Density of states near the Fermi level and formation energy of crystals of two elements

For 11 crystals of two elements, the table gives the density of states near the Fermi level and formation energy, as calculated with r2SCAN+rVV10 in the unnamed code. No calculation is needed for the mean atomic mass, which follows from the formula.

| crystal | mean atomic mass (u) | DOS within 0.2 eV of the Fermi level (states/eV per atom) | formation energy (eV/atom) |
|---|---|---|---|
| CoSi2 (fluorite) | 38.37 | 0.3 | -0.425 |
| Al2Co (antifluorite) | 37.63 | 0.6 | -0.179 |
| InPd5 (P-62m) | 107.82 | 0.7 | -0.350 |
| Pd2Pt7 (P-31m) | 175.38 | 1.8 | -0.020 |
| InCu5 (P-62m) | 72.09 | 0.3 | 0.010 |
| Sn3Te4 (R-3m) | 123.79 | 0.2 | -0.220 |
| Sc3O (P6_322) | 37.72 | 1.3 | -1.610 |
| TaRu3 (P6_3/mmc) | 121.04 | 1.2 | -0.190 |
| YC2 (I4/mmm) | 37.64 | 0.2 | -0.441 |
| Zr3O (P6_322) | 72.42 | 0.6 | -1.562 |
| TaPd3 (P6_3/mmc) | 125.05 | 0.5 | -0.457 |

Density of states near the Fermi level and mean atomic mass appear unrelated in these data.